The table below lists the Fermi velocity and volume per atom of 6 crystals of the Cu3Au type that contain platinum, calculated with revPBE in Quantum ESPRESSO 7.5.

\begin{tabular}{lrr}
\hline
crystal & mean Fermi velocity (×10⁵ m/s) & volume per atom (Å³) \\
\hline
Ag3Pt & 8.600 & 17.59 \\
InPt3 & 3.778 & 16.77 \\
AlPt3 & 3.698 & 15.18 \\
FePt3 & 3.269 & 15.11 \\
Fe3Pt & 3.074 & 13.32 \\
Ni3Pt & 2.538 & 12.43 \\
\hline
\end{tabular}

The largest volume per atom belongs to Ag3Pt, at 17.59 Å³. The smallest belongs to Ni3Pt, at 12.43 Å³. The order by volume per atom and the order by Fermi velocity are identical for every crystal in the table.